For 14 crystals that contain platinum, the maximum zone-centre phonon frequency without LO shift, elastic constant C11 and density were calculated with EAM in LAMMPS and are given below. Calculations of this kind say nothing about synthesisability. Some of the crystals listed are known only on paper.

```
crystal      structure  max. phonon at Γ, no LO shift (cm⁻¹)  C11 (GPa)  density (g/cm³)
AlCuAgPt         F-43m                                 219.8      29.54             11.1
FePd2Pt          F-43m                                 199.8     152.42             14.0
AlCu2Pt          I-4m2                                 304.2     161.35             11.0
Fe3Pt       Cu3Au type                                 262.2     170.11             12.6
Au8Pt           I4/mmm                                 114.2     207.97             19.5
Co9Ni2Pt        P4/mmm                                 308.7     221.70             10.3
CoCu2Pt            R3m                                 273.3     226.40             12.8
FeCo3Ni3Pt        P4mm                                 306.0     228.02             11.1
Al2Ni5Pt          R-3m                                 321.1     230.05              9.1
Fe8Co7Pt        P4/mmm                                 288.9     240.04              9.6
CoNiPt2          I-4m2                                 233.3     270.40             16.5
Ni2PdPt            R3m                                 278.3     283.23             13.4
Fe3CoNiPt         P3m1                                 295.6     353.44             11.6
Fe6CoPt           R-3m                                 291.2     359.41             10.6
```

Au8Pt has the highest density in the table (19.5 g/cm³), and Al2Ni5Pt has the lowest density (9.1 g/cm³). Where the density is higher, the maximum zone-centre phonon frequency without LO shift is usually lower.

FeCo3Ni3Pt and Fe8Co7Pt do not follow this: FeCo3Ni3Pt has the higher density (11.1 g/cm³ against 9.6 g/cm³), but its maximum zone-centre phonon frequency without LO shift is higher (306.0 cm⁻¹ against 288.9 cm⁻¹). Averaged over the 3 crystals that contain aluminium, the density is 10.4 g/cm³, against 12.9 g/cm³ for the rest. For AlCuAgPt and AlCu2Pt the density nearly matches (11.1 g/cm³, 11.0 g/cm³), while the maximum zone-centre phonon frequency without LO shift clearly does not (219.8 cm⁻¹, 304.2 cm⁻¹).